## Calculated band gaps for crystals of space group I4/m that contain tellurium

We use the unnamed code with HSE06 to calculate the band gaps of 6 crystals of space group I4/m that contain tellurium. The table shows the results. Before these calculations, we relax the crystal structures with r2SCAN. We do not calculate the mean atomic mass. We take it from the formula of each crystal.

```
crystal    band gap (eV)  mean atomic mass (u)
Sr2NiTeO6            3.7                    46
Sc5GeTe4             0.0                    81
Ga2Te5               1.6                   111
Y5AuTe4              0.0                   115
CuPb2TeO6            2.7                    70
Ag4TeSe5             0.0                    95
```

The band gap and the mean atomic mass mostly move in opposite directions: a larger band gap usually comes with a lower mean atomic mass. The trend breaks for Ga2Te5 and Sc5GeTe4. Although the band gap of Ga2Te5 is larger (1.6 eV, compared with 0.0 eV for Sc5GeTe4), the mean atomic mass of Ga2Te5 is higher (111 u, compared with 81 u).